**Calculated density of states near the Fermi level, surface energy and work function for films that contain lead**

For 6 films that contain lead, the table gives the density of states near the Fermi level, surface energy and work function. These values come from calculations with LDA, carried out in VASP 6.6.1.

| crystal | crystal structure | film | DOS within 0.2 eV of the Fermi level (states/eV per atom) | surface energy (J/m²) | work function (eV) |
|---|---|---|---|---|---|
| Ti3Pb(0001) | P6_3/mmc | 7.0 Å | 2.01 | 1.752 | 4.441 |
| AlCo2Pb2(10-10) | P-3m1 | 3.5 Å | 1.36 | 1.536 | 4.578 |
| RhPb(10-11) | P6/mmm | 10.9 Å | 0.59 | 1.218 | 4.463 |
| TlPb(11-20) | R-3m | 6.9 Å | 0.54 | 0.472 | 4.038 |
| CoAuPb4(100) | I422 | 6.9 Å | 0.61 | 0.462 | 3.867 |
| Si2Pb3C(100) | I-4m2 | 6.2 Å | 0.42 | 0.443 | 4.251 |

- Of all the crystals listed, Ti3Pb(0001) has the highest surface energy (1.752 J/m²) and Si2Pb3C(100) the lowest (0.443 J/m²).
- There is a tendency here: where the density of states near the Fermi level is higher, the surface energy is mostly higher as well.
- The tendency does not always hold. For CoAuPb4(100) the density of states near the Fermi level is 0.61 states/eV per atom, for RhPb(10-11) it is 0.59 states/eV per atom. The surface energy of CoAuPb4(100) is 0.462 J/m², which is lower than the 1.218 J/m² of RhPb(10-11).